# Calculated minimum direct gap, volume per atom and density of crystals of space group Ama2

Listed here are minimum direct gap, volume per atom and density for 8 crystals of space group Ama2. They were obtained from calculations with VASP 6.6.1 at the PBE level. Mean atomic masses in the table are derived from the formulae, not from the calculations.

```
crystal     minimum direct gap (eV)  mean atomic mass (u)  volume per atom (Å³)  density (g/cm³)
SrCu2SnSe4                     0.36                    81                  25.8             5.23
KVCu2Se4                       0.91                    67                  25.7             4.30
Al2PbO4                        3.96                    46                  14.8             5.23
CaMgO2                         3.08                    24                  15.5             2.58
KNbCu2Se4                      1.46                    72                  27.1             4.40
MgZnO2                         1.87                    30                  12.8             3.94
BaHgGeSe4                      1.36                   104                  31.5             5.46
CaCO3                          4.89                    20                  12.8             2.59
```

At the upper end of the minimum direct gap range is CaCO3 with 4.89 eV. At the lower end is SrCu2SnSe4 with 0.36 eV. The mean atomic mass and the minimum direct gap broadly move in opposite directions: a higher mean atomic mass usually comes with a smaller minimum direct gap.

Al2PbO4 and CaMgO2 do not follow this tendency. Al2PbO4 has the higher mean atomic mass (46 u against 24 u), but its minimum direct gap (3.96 eV) is larger than that of CaMgO2 (3.08 eV). Splitting the table by whether the crystals contain selenium gives mean minimum direct gaps of 1.02 eV for those 4 crystals and 3.45 eV for the others.